For 14 crystals that contain titanium, the density and mean nearest-neighbour distance given below were calculated with LDA using CP2K 2026.2. The mean atomic mass was obtained from the chemical formula rather than from the calculations.

| crystal | structure | mean atomic mass (u) | density (g/cm³) | mean nearest-neighbour distance (Å) |
|---|---|---|---|---|
| TiSnPb2O6 | I4mm | 67.7 | 8.95 | 2.04 |
| ZrTi3Ni4Ge4 | P-43m | 63.3 | 7.22 | 2.40 |
| TiCd2SnO6 | R3 | 48.7 | 6.71 | 2.00 |
| ZrTiN2 | C2/m | 41.8 | 6.70 | 2.13 |
| Ti3Ag | Cu3Au type | 62.9 | 6.55 | 2.83 |
| Ti4AlSnC2 | P-6m2 | 45.1 | 5.48 | 2.28 |
| Ti3AlN4 | R-3m | 28.3 | 5.31 | 2.04 |
| TiBr2 | CdI2 type | 69.2 | 5.29 | 2.58 |
| ZrTi2VSi4 | Pmm2 | 43.8 | 4.96 | 2.53 |
| Ti3AlC2 | P6_3/mmc | 32.4 | 4.46 | 2.20 |
| Ti4AlSiC2 | P-6m2 | 33.8 | 4.40 | 2.24 |
| TiH2 | fluorite | 16.6 | 4.07 | 1.88 |
| TiSiC2 | R3m | 25.0 | 3.68 | 1.91 |
| Sc2Ti2O7 | C2/m | 27.1 | 3.57 | 1.85 |

A higher mean atomic mass tends to go with a higher density in this table. The tendency does not hold for TiBr2 and TiCd2SnO6. Although TiBr2 has the higher mean atomic mass, 69.2 u compared with 48.7 u, its density of 5.29 g/cm³ is lower than the 6.71 g/cm³ of TiCd2SnO6. The heavier atoms of TiBr2 do not make it denser than TiCd2SnO6, because they are spread over more space. Its volume per atom, 21.7 Å³, exceeds the 12.1 Å³ of TiCd2SnO6, and density is mass divided by volume per atom. Ti4AlSnC2 and ZrTiN2 also do not follow the rule. Judged by mean atomic mass, Ti4AlSnC2 ranks above ZrTiN2 (45.1 u against 41.8 u), whereas its density is lower than that of ZrTiN2, at 5.48 g/cm³ compared with 6.70 g/cm³. Although the atoms of Ti4AlSnC2 are heavier, it is the less dense of the two. Its atoms take up more room: the volume per atom is 13.7 Å³, against 10.4 Å³ for ZrTiN2. Density is mean atomic mass over volume per atom, so the volume difference outweighs the mass difference. Among these crystals, Sc2Ti2O7 has the lowest density, 3.57 g/cm³, while that of TiSnPb2O6 is highest, 8.95 g/cm³.